Shown below are 7 crystals with the cubic perovskite structure that contain oxygen with their lattice parameter a and density. All values were calculated with r2SCAN+SOC using the unnamed plane-wave code.

| crystal | a (Å) | density (g/cm³) |
|---|---|---|
| HfPbO3 | 4.130 | 10.220 |
| SrHfO3 | 4.117 | 7.477 |
| SrTaO3 | 4.032 | 8.022 |
| CaHfO3 | 4.080 | 6.516 |
| AlBiO3 | 3.761 | 8.866 |
| BaSnO3 | 4.131 | 7.162 |
| NaTaO3 | 3.943 | 6.825 |

In this table, the density and the lattice parameter a show no clear relation to each other. Among these crystals, the density is highest for HfPbO3 and lowest for CaHfO3, at 10.220 g/cm³ and 6.516 g/cm³ respectively.